Films with (100) faces: ionisation energy and minimum direct gap

HSE06 calculations in the unnamed code supply the ionisation energy and minimum direct gap for the 9 films with (100) faces of this table.

```
crystal,crystal structure,film,ionisation energy (eV),minimum direct gap (eV)
AgSbS(100),Pnma,12.3 Å,5.162,1.40
Cd2SiSnP4(100),I-4,11.5 Å,5.362,1.49
Mg2ZnCdSe4(100),I-42m,5.9 Å,6.594,1.72
GaAg2BS4(100),I-4,13.7 Å,6.319,2.38
InAg2BS4(100),I-4,11.1 Å,5.667,2.43
Ag2SiSe3(100),Cmc2_1,6.0 Å,5.995,2.59
Ag3AsS4(100),Pmn2_1,7.7 Å,6.485,2.68
Pb3O4(100),Pbam,6.8 Å,6.753,2.97
SrAlGaSe4(100),P4/nbm,7.7 Å,6.762,3.51
```

The minimum direct gap ranges from 1.40 eV for AgSbS(100) to 3.51 eV for SrAlGaSe4(100). As a rule, the ionisation energy is higher where the minimum direct gap is larger, with some exceptions. Compared with Mg2ZnCdSe4(100), Ag2SiSe3(100) has the larger minimum direct gap (2.59 eV against 1.72 eV) and still the lower ionisation energy (5.995 eV against 6.594 eV).